For 7 crystals that contain silicon, elastic constant C13, mean nearest-neighbour distance, density and elastic constant C33 were calculated with MACE-MPA-0, using MACE 0.3.16.

```json
[
  {"crystal": "CoIrSi4", "structure": "P4/mmm", "C13 (GPa)": 153, "mean nearest-neighbour distance (Å)": 2.36, "density (g/cm³)": 7.1, "C33 (GPa)": 217.6},
  {"crystal": "MgZnSi2O6", "structure": "R3", "C13 (GPa)": 72, "mean nearest-neighbour distance (Å)": 1.83, "density (g/cm³)": 4.4, "C33 (GPa)": 288.1},
  {"crystal": "TaVSiC", "structure": "R3m", "C13 (GPa)": 135, "mean nearest-neighbour distance (Å)": 2.22, "density (g/cm³)": 8.7, "C33 (GPa)": 246.0},
  {"crystal": "VSi3C4", "structure": "P3m1", "C13 (GPa)": 104, "mean nearest-neighbour distance (Å)": 1.90, "density (g/cm³)": 3.5, "C33 (GPa)": 383.1},
  {"crystal": "FeCo3Si4", "structure": "R3", "C13 (GPa)": 148, "mean nearest-neighbour distance (Å)": 2.30, "density (g/cm³)": 6.7, "C33 (GPa)": 419.1},
  {"crystal": "MgCo6Si6", "structure": "P6/mmm", "C13 (GPa)": 99, "mean nearest-neighbour distance (Å)": 2.36, "density (g/cm³)": 5.8, "C33 (GPa)": 435.4},
  {"crystal": "HfCoPdSi2", "structure": "I-4m2", "C13 (GPa)": 157, "mean nearest-neighbour distance (Å)": 2.44, "density (g/cm³)": 9.1, "C33 (GPa)": 332.5}
]
```

HfCoPdSi2 has the highest density in the table, 9.1 g/cm³, and VSi3C4 the lowest, 3.5 g/cm³. Where the density is higher, the elastic constant C13 is usually higher too. MgZnSi2O6 does not fit this trend. Its density is higher than that of VSi3C4 (4.4 g/cm³ against 3.5 g/cm³), yet its elastic constant C13 is lower (72 GPa against 104 GPa).